### Table of ionisation energy and minimum direct gap: films that contain mercury

For 15 films that contain mercury, the ionisation energy and minimum direct gap were calculated with PBE using SIESTA 5.4.2, and the table gives the results. Before these calculations, all structures had been relaxed with PBEsol.

```
crystal,crystal structure,film,ionisation energy (eV),minimum direct gap (eV)
Hg2AsI(11-20),R3m,6.7 Å,5.200,1.93
ZnHgSe2(11-20),P3m1,4.1 Å,5.846,2.38
Zn2CdHgS4(010),Cm,5.9 Å,5.838,2.35
Be3HgSe2S2(11-20),R3m,5.5 Å,5.689,1.44
HgPb3Te3Se(010),Amm2,6.1 Å,4.388,0.83
MgHg2Te2S(100),Imm2,8.9 Å,5.159,0.94
HgCdSe2(11-20),P3m1,8.7 Å,5.526,1.39
MgHgO2(11-20),P3m1,6.7 Å,5.669,1.57
MgZnHgTe3(11-20),P3m1,4.5 Å,5.395,2.41
Zn3CdHgS5(11-20),R3m,3.9 Å,6.028,2.71
MgHgTeSe(11-20),R3m,4.4 Å,5.589,2.19
CdHg2Te3(11-20),P3m1,6.9 Å,4.983,1.30
Zn3Hg2SeS4(11-20),R3m,4.0 Å,5.881,2.50
HgTe(10-10),wurtzite,4.0 Å,5.014,1.36
Cd3HgTe3Se(11-20),R3m,11.3 Å,5.114,1.23
```

- At 6.028 eV, the ionisation energy of Zn3CdHgS5(11-20) is the highest in the set, and at 4.388 eV, that of HgPb3Te3Se(010) is the lowest.
- In most pairs, the crystal with the higher ionisation energy also has the larger minimum direct gap.
- The tendency fails for Be3HgSe2S2(11-20) and MgZnHgTe3(11-20). Although Be3HgSe2S2(11-20) has the higher ionisation energy, 5.689 eV against 5.395 eV, its minimum direct gap of 1.44 eV is smaller than the 2.41 eV of MgZnHgTe3(11-20).
- With almost equal ionisation energies of 5.526 eV and 5.589 eV, the crystals HgCdSe2(11-20) and MgHgTeSe(11-20) still differ in minimum direct gap, at 1.39 eV and 2.19 eV.
- Split by whether they contain tellurium, the crystals differ in mean ionisation energy: 5.092 eV for those 7, 5.710 eV for the others.